**Calculated Young's modulus and volume per atom of crystals that contain platinum**

The table lists the Young's modulus and volume per atom of 18 crystals that contain platinum. All values were calculated with PET-OMat-S in UPET 0.3.1.

```
crystal         structure  Young's modulus (GPa)  volume per atom (Å³)
LiIn3Pt2              R3m                     42                 21.85
Hg2PdPt3Te6         P-3m1                     52                 25.51
Ga2Pt        antifluorite                     55                 18.18
SrPt2O6             P-31m                     91                 14.61
PtSi4              P4/nbm                    109                 15.38
AlPt4                I4/m                    116                 15.34
Al2Cu2Pt             C2/m                    128                 13.61
BaPt2B2            I4/mmm                    137                 18.21
NiPd2Pt2               Cm                    153                 14.60
Al6CuPt3Ir2          Cmmm                    161                 14.17
PdPtSi2            Pmc2_1                    162                 15.21
Zn2AlPt3           P4/mmm                    167                 14.65
Fe2Co2Ni3Pt          I4mm                    183                 11.72
CoNiPt2              P3m1                    188                 13.60
Co3PtSi2Ge2            Pm                    191                 13.44
Ta8Ni3Pt             Ibam                    212                 16.17
Co3NiPdPt            Pmm2                    224                 12.56
CoNi3Pt2             C2/m                    245                 12.65
```

In most cases, a larger volume per atom goes with a lower Young's modulus. Ta8Ni3Pt runs against this tendency when compared with Al2Cu2Pt. Its volume per atom is larger, with 16.17 Å³ as opposed to 13.61 Å³. Its Young's modulus, however, is higher, with 212 GPa as opposed to 128 GPa.